Using MACE-MPA-0+D3(BJ) as implemented in MACE, the maximum shift of a host atom and outward shift of the neighbours were computed for 7 point defects in crystals that contain antimony. The table summarizes these values.

```
crystal       crystal structure                                             defect  max. shift of a host atom (Å)  mean outward shift of neighbours (Å)
In5Sb2As3                   R3m  As-on-Sb antisite (site 1 of 2), cell of 30 atoms                          0.137                                −0.132
Sb2Te3                     R-3m                       Sb vacancy, cell of 34 atoms                          0.141                                −0.079
BiSbTe2Se                  P2/m                       Sb vacancy, cell of 29 atoms                          0.145                                 0.027
Al4SbAs3                   Pmm2                As-on-Sb antisite, cell of 32 atoms                          0.163                                −0.158
Bi2Sb2Te3Se3                R3m         Se vacancy (site 2 of 3), cell of 29 atoms                          0.185                                −0.168
Sb4Se3S3                     Pm         Se vacancy (site 6 of 6), cell of 39 atoms                          0.263                                −0.087
Ta2NbSbO10                   Cm          O vacancy (site 5 of 8), cell of 27 atoms                          2.506                                −0.006
```

In this set, the Sb vacancy in BiSbTe2Se stands at the top in outward shift of the neighbours, with 0.027 Å, and the Se vacancy in Bi2Sb2Te3Se3 at the bottom, with −0.168 Å. Knowing the maximum shift of a host atom of a crystal in this table does not allow a reliable guess at its outward shift of the neighbours.